For 14 crystals of three elements, the mean nearest-neighbour distance and density are given in the following table. The values were obtained from calculations with SevenNet-l3i5 in SevenNet. It should be kept in mind that the mean atomic mass follows from the formula and is not a result of the calculations.

```
crystal    structure  mean atomic mass (u)  mean nearest-neighbour distance (Å)  density (g/cm³)
SrMgH4        Cmc2_1                 19.33                                2.008              2.6
AlInO3            Cc                 37.96                                1.840              4.1
MgZnO2        Pmc2_1                 30.42                                1.992              4.1
ZrTiO4        I4_1/a                 33.85                                1.912              5.1
SiGeO4          Cmmm                 27.45                                1.818              5.2
SrZn2Sb2       P-3m1                 92.38                                2.860              5.5
In2PN           P3m1                 68.66                                2.292              5.5
HfSn3Se8       I-42m                 97.20                                2.673              6.2
YTaO4         P2_1/c                 55.64                                2.029              6.9
LuAlB4          Cmmm                 40.87                                1.966              6.9
NaFe4Sb12       Im-3                100.44                                2.613              7.3
Ga2Co3Sn2         Cm                 79.09                                2.487              8.1
W3MoB8          P3m1                 61.16                                1.943             10.9
Pd3Rh5Mo        Imm2                103.31                                2.693             11.6
```

For SrZn2Sb2, the mean nearest-neighbour distance is largest in the table, at 2.860 Å. For SiGeO4, it is smallest, at 1.818 Å. It can be seen that mean nearest-neighbour distance and mean atomic mass mostly rise together: the crystals with a larger mean nearest-neighbour distance usually have a higher mean atomic mass. The trend does not hold everywhere. Compared with AlInO3, SrMgH4 has a larger mean nearest-neighbour distance (2.008 Å against 1.840 Å), but its mean atomic mass is lower (19.33 u against 37.96 u).